Energy above the bulk and band gap of sheets that contain indium from calculation

We calculated the energy above the bulk and band gap of 9 sheets that contain indium with r2SCAN+D3(BJ), using VASP, and collect the results in the table below.

| crystal | form | energy above the bulk (J/m²) | band gap (eV) |
|---|---|---|---|
| In2BiAs | 2 layers | 0.6 | 0.0 |
| In2Te3 | single layer | 0.4 | 0.0 |
| InSbTe2S | single layer | 0.3 | 0.4 |
| InSbTe2Se | single layer | 0.3 | 0.7 |
| AlIn3Se4 | single layer | 0.3 | 2.0 |
| InSbS | 2 layers | 0.3 | 1.8 |
| Ga3In3TeSe5 | 2 layers | 0.3 | 1.5 |
| In6TeSe2S3 | single layer | 0.2 | 1.8 |
| Ga3In3Te4Se2 | single layer | 0.2 | 1.6 |

- The energy above the bulk and the band gap are inversely correlated: where the energy above the bulk is higher, the band gap is usually smaller.
- This trend is not without exceptions. AlIn3Se4 has a higher energy above the bulk than Ga3In3Te4Se2 (0.3 J/m² against 0.2 J/m²), yet its band gap is larger (2.0 eV against 1.6 eV).
- The 5 crystals that contain selenium have a mean band gap of 1.5 eV, compared with 0.6 eV for the remaining crystals.